Here are 11 films with (001) faces with their band gap and electron affinity. Every value comes from an r2SCAN calculation run in VASP.

| crystal | crystal structure | film | band gap (eV) | electron affinity (eV) |
|---|---|---|---|---|
| NaBF4(001) | Cmcm | 6.9 Å | 8.8 | 0.92 |
| KNaTe(001) | Pnma | 4.6 Å | 2.3 | 0.93 |
| BaCl2(001) | Pnma | 9.4 Å | 6.0 | 1.19 |
| MgO(001) | rock salt | 6.2 Å | 4.2 | 1.30 |
| NaMgF3(001) | Pnma | 8.0 Å | 6.8 | 1.66 |
| BaO2(001) | I4/mmm | 10.1 Å | 2.9 | 1.76 |
| BaBr2(001) | Pnma | 4.9 Å | 5.6 | 2.07 |
| Sb2O3(001) | Pccn | 10.8 Å | 2.1 | 3.29 |
| MgInBr3(001) | Pnma | 15.1 Å | 2.3 | 3.61 |
| Si(001) | Ia-3 | 10.0 Å, H-capped | 0.6 | 3.79 |
| SnS2(001) | Fd-3m | 5.3 Å | 1.6 | 4.54 |

There is a clear tendency here for a larger band gap to come with a smaller electron affinity. Not every crystal fits. BaBr2(001) has a band gap of 5.6 eV and KNaTe(001) one of 2.3 eV, so the band gap of BaBr2(001) is larger. Yet the electron affinity of BaBr2(001) is larger: 2.07 eV against 0.93 eV. No crystal in the table exceeds the electron affinity of SnS2(001), at 4.54 eV, and none falls below that of NaBF4(001), at 0.92 eV.